Screening crystals of space group P-3m1 that contain arsenic by band gap and lattice parameter a

Here we give the band gap and lattice parameter a for 7 crystals of space group P-3m1 that contain arsenic. These are calculated values, obtained with r2SCAN in GPAW.

| crystal | band gap (eV) | a (Å) |
|---|---|---|
| CaZn2As2 | 0.88 | 4.144 |
| SrMg2As2 | 1.75 | 4.416 |
| SrHg2As2 | 0.00 | 4.523 |
| Y2AsTe2S | 0.00 | 3.959 |
| SrCd2As2 | 0.66 | 4.474 |
| SrZn2As2 | 0.73 | 4.211 |
| SrCu2As2 | 0.00 | 4.059 |

Down the group, the band gap falls at each step: SrZn2As2 0.73 eV, SrCd2As2 0.66 eV, SrHg2As2 0.00 eV. Across the table, the lattice parameter a does not follow the band gap in any obvious way.